The minimum direct gap and electron affinity of films with (11-20) faces

The table lists the minimum direct gap and electron affinity of 11 films with (11-20) faces, calculated with PW91 in GPAW. A relaxation with PBEsol preceded these calculations and supplied the crystal structures.

```
crystal           crystal structure    film  minimum direct gap (eV)  electron affinity (eV)
InN(11-20)                 wurtzite   7.1 Å                     0.70                    4.84
GaAlAs2(11-20)                  R3m  18.0 Å                     1.13                    4.11
AlGaInSb3(11-20)               P3m1   4.4 Å                     1.31                    3.80
ZnHgSeS(11-20)                 P3m1   8.0 Å                     1.34                    4.34
Al2AsP(11-20)                   R3m  17.8 Å                     1.45                    4.36
GaInBP3(11-20)                 P3m1   3.7 Å                     1.68                    3.70
Al2SbP(11-20)                   R3m   4.1 Å                     1.93                    3.52
ScGaN2(11-20)                  P3m1   6.7 Å                     2.07                    2.51
AlGaO3(11-20)                   R3c   9.8 Å                     2.32                    4.82
AlBN2(11-20)                   P3m1   7.1 Å                     2.52                    2.50
Li2HCl(11-20)                  R-3m  11.6 Å                     3.76                    1.79
```

Of all entries, the largest electron affinity belongs to InN(11-20) (4.84 eV) and the smallest electron affinity to Li2HCl(11-20) (1.79 eV). On the whole, the electron affinity falls as the minimum direct gap rises, though the trend admits exceptions. AlGaO3(11-20) has a larger minimum direct gap than AlGaInSb3(11-20) (2.32 eV against 1.31 eV), yet its electron affinity is larger, at 4.82 eV against 3.80 eV.